## Crystals of space group Pm that contain selenium: band gaps

The table lists the band gaps of 8 crystals of space group Pm that contain selenium, as calculated with PBE in CP2K. All structures had been relaxed with r2SCAN before the values were calculated. Values of the mean atomic mass derive from the formula rather than from the calculations. Calculations with PBE usually underestimate band gaps compared with measurement.

```
crystal,mean atomic mass (u),band gap (eV)
Mg3Zn5Se8,64.5,1.7
Mg3Zn2Cd3Se8,73.3,1.2
Zr3TiSe2O6,48.0,1.0
Sn4Te2SeS,105.1,0.6
Cd4Te2SeS,102.0,0.6
Ge6Sn2TeSe7,84.6,0.3
Pb4Te2SeS,149.4,0.2
MgHg3Se4,117.7,0.0
```

Mg3Zn5Se8 has the largest band gap of the table, 1.7 eV, and MgHg3Se4 the smallest, 0.0 eV. Crystals with a higher mean atomic mass tend to have a smaller band gap.

An exception is Sn4Te2SeS: its mean atomic mass is higher than that of Ge6Sn2TeSe7 (105.1 u against 84.6 u), yet its band gap is larger (0.6 eV against 0.3 eV). Averaged over the 4 crystals that contain tellurium, the band gap is 0.4 eV. Over the other crystals it is 1.0 eV.